This table gives the mean nearest-neighbour distance and surface energy of 14 films that contain tungsten. The values come from EAM calculations run in LAMMPS.

```
crystal,crystal structure,film,mean nearest-neighbour distance (Å),surface energy (J/m²)
TaW(100),P2/m,6.6 Å,2.686,2.9
ReW4(100),C2/m,19.4 Å,2.675,2.9
WMo(100),Cmmm,6.4 Å,2.722,2.8
W2Mo5(0001),R-3m,12.7 Å,2.683,2.7
TaW6(10-10),R-3,6.8 Å,2.699,2.7
TiW6(110),C2/m,8.6 Å,2.694,2.7
TiW2(100),Fmmm,4.7 Å,2.713,2.5
TaW2(010),Fmmm,6.9 Å,2.744,2.4
WMo2(110),I4/mmm,11.1 Å,2.709,2.3
WMo3(100),C2/m,13.3 Å,2.712,2.3
TaWMo(010),Amm2,9.0 Å,2.739,2.2
Ta2WMo2(010),Fmmm,6.9 Å,2.742,2.2
AgW4(010),Fmmm,6.7 Å,2.731,2.1
AgW2(010),Fmmm,8.9 Å,2.734,1.9
```

A higher surface energy tends to go with a smaller mean nearest-neighbour distance. The rule does not hold for every pair. Against the trend, the mean nearest-neighbour distance of TaW2(010) is larger than that of AgW4(010), at 2.744 Å against 2.731 Å. This holds although the surface energy of TaW2(010) is higher, at 2.4 J/m² against 2.1 J/m². Likewise, WMo(100) runs against the tendency when compared with WMo2(110). Its surface energy of 2.8 J/m² is higher than the 2.3 J/m² of WMo2(110). Its mean nearest-neighbour distance of 2.722 Å is larger than the 2.709 Å of WMo2(110).